Here you will find 10 point defects in crystals that contain sulfur, each with its maximum gap near the Fermi level and distance to the site's neighbours. None of these values are measured. They come from LDA calculations run in GPAW.

| crystal | crystal structure | defect | max. gap near the Fermi level (eV) | mean distance to neighbours (Å) |
|---|---|---|---|---|
| GeSb2Te2S2 | – | 25% Sn, sheet | 0.3 | 2.69 |
| SiSeS | – | Bi-doped, sheet, cell of 36 atoms | 0.5 | 2.85 |
| HfSeS | – | I-doped, sheet, cell of 27 atoms | 0.6 | 2.95 |
| WS2 | R3m | 12.5% Sb | 0.7 | 2.72 |
| In2S3 | R-3c | 25% Cd | 0.8 | 2.62 |
| WMoSe2S2 | – | 25% Cl, sheet | 1.0 | 2.48 |
| GaInS2 | – | 25% Ge, sheet | 1.0 | 2.49 |
| NaLi3S2 | Fd-3m | Zn-doped, cell of 24 atoms | 1.5 | 2.65 |
| SrLi2GeS4 | I-42m | Ga-doped, +0.8% biaxial strain in the (001) plane, cell of 32 atoms | 2.0 | 2.27 |
| ZnS | P6_3mc | 25% Al, +0.5% biaxial strain in the (0001) plane | 2.1 | 2.28 |

Across the table, a larger maximum gap near the Fermi level tends to go with a smaller distance to the site's neighbours. I-doped HfSeS and GeSb2Te2S2 with 25% Sn are an example where the tendency fails: the maximum gap near the Fermi level of I-doped HfSeS is larger (0.6 eV against 0.3 eV), and still its distance to the site's neighbours, 2.95 Å, is larger than the 2.69 Å found for GeSb2Te2S2 with 25% Sn. ZnS with 25% Al has the largest maximum gap near the Fermi level in the table, at 2.1 eV. The smallest maximum gap near the Fermi level belongs to GeSb2Te2S2 with 25% Sn, at 0.3 eV.